Calculated band gap and formation energy of crystals that contain lithium

The following table contains calculated values of the band gap and formation energy for 9 crystals that contain lithium. The calculations were performed in Quantum ESPRESSO with PBEsol.

| crystal | structure | band gap (eV) | formation energy (eV/atom) |
|---|---|---|---|
| LiInSe2 | R-3m | 0.8 | -0.8097 |
| LiZnAl | P4mm | 0.0 | 0.0079 |
| Li2FeS3 | C2/m | 0.0 | -0.8375 |
| LiTi2S4 | spinel | 0.0 | -1.4300 |
| LiAg3Se2 | C2/m | 0.0 | -0.3095 |
| LiAuS | P6_3/mmc | 0.0 | -0.5115 |
| Li4PC2N3 | Amm2 | 2.1 | -0.4762 |
| Li4ZnIn2Co | R3m | 0.0 | -0.1371 |
| Li2Mg | cubic Laves | 0.0 | -0.0058 |

The formation energy ranges from -1.4300 eV/atom for LiTi2S4 to 0.0079 eV/atom for LiZnAl. The values of band gap do not follow those of formation energy in any recognizable pattern here. For the 3 crystals in the table that contain sulfur, the mean formation energy amounts to -0.9263 eV/atom. The remaining crystals average -0.2884 eV/atom.